### Table of substitution energy and maximum gap near the Fermi level for phosphorus-doped crystals

Calculated values of substitution energy and maximum gap near the Fermi level for 12 phosphorus-doped crystals follow. All runs used PBE in Quantum ESPRESSO 7.5.

| crystal | crystal structure | defect | substitution energy (eV) | max. gap near the Fermi level (eV) |
|---|---|---|---|---|
| AlN | wurtzite | P-doped, cell of 36 atoms | 3.9 | 3.1 |
| SiO2 | C2 | P-doped, cell of 24 atoms | 5.5 | 2.8 |
| CaS | zinc blende | P-doped, cell of 32 atoms | 3.6 | 2.6 |
| SiC | wurtzite | P-doped, cell of 36 atoms | 2.4 | 2.3 |
| Li2S | Immm | P-doped, +3.6% biaxial strain in the (110) plane, cell of 24 atoms | 3.3 | 2.2 |
| GaAlN2 | P-4m2 | P-doped, cell of 32 atoms | 2.7 | 1.8 |
| MgZnO2 | R-3m | P-doped, cell of 32 atoms | 6.6 | 0.9 |
| Si9Ge | Cm | P-doped, cell of 30 atoms | 0.2 | 0.7 |
| CdCu2GeS4 | Pmn2_1 | P-doped, cell of 32 atoms | 1.1 | 0.3 |
| Ta3Al3N8 | R-3m | P-doped, cell of 28 atoms | 3.1 | 0.3 |
| PbS | rock salt | P-doped, cell of 32 atoms | 1.8 | 0.3 |
| SiGe | Pm | P-doped, cell of 32 atoms | 0.4 | 0.2 |

P-doped AlN has the largest maximum gap near the Fermi level in the table (3.1 eV), and P-doped SiGe has the smallest (0.2 eV). Where the maximum gap near the Fermi level is larger, the substitution energy is mostly higher as well. Compare P-doped CaS and P-doped MgZnO2: the maximum gap near the Fermi level is 2.6 eV against 0.9 eV, the substitution energy 3.6 eV against 6.6 eV, so P-doped CaS combines a larger maximum gap near the Fermi level with a substitution energy that is lower. Mean maximum gap near the Fermi level: 0.4 eV for the 3 crystals that contain germanium, 1.8 eV for the rest. All defects are neutral. Their energies refer to exchange of atoms with the pure elements.